We calculated the band gap, electron affinity and ionisation energy of 9 films with (11-20) faces that contain nitrogen with PBE, using GPAW. The values are collected below. The crystal structures were relaxed beforehand with PBEsol.

| crystal | crystal structure | film | band gap (eV) | electron affinity (eV) | ionisation energy (eV) |
|---|---|---|---|---|---|
| InN(11-20) | wurtzite | 7.1 Å | 0.60 | 4.7 | 5.3 |
| B2PN(11-20) | R3m | 7.2 Å | 0.18 | 4.6 | 4.8 |
| Ga2AsN(11-20) | P3m1 | 5.4 Å | 0.58 | 4.4 | 5.0 |
| Cd3Ge5Pb2N10(11-20) | – | 8 Å, Pb at the surface | 0.48 | 4.1 | 4.5 |
| AlGaAsN(11-20) | R3m | 7.0 Å | 0.85 | 3.9 | 4.7 |
| Ga5In3Sb2N10(11-20) | – | 8 Å, Sb at the surface | 1.40 | 3.6 | 5.0 |
| Al2GaN3(11-20) | P3m1 | 9.4 Å | 2.28 | 3.4 | 5.7 |
| Al3In2B5N10(11-20) | – | 7 Å, In at the surface | 0.69 | 3.4 | 4.1 |
| AlInSbN(11-20) | P3m1 | 3.9 Å | 1.62 | 3.3 | 4.9 |

There is a general tendency for the band gap to be smaller in crystals where the electron affinity is larger. Compare InN(11-20) and Cd3Ge5Pb2N10(11-20): the electron affinity of InN(11-20) is larger (4.7 eV against 4.1 eV), while its band gap of 0.60 eV is larger than the 0.48 eV of Cd3Ge5Pb2N10(11-20). The 4 crystals that contain aluminium have a mean band gap of 1.36 eV, the others one of 0.65 eV. Al2GaN3(11-20) has the largest band gap, at 2.28 eV. B2PN(11-20) has the smallest, at 0.18 eV.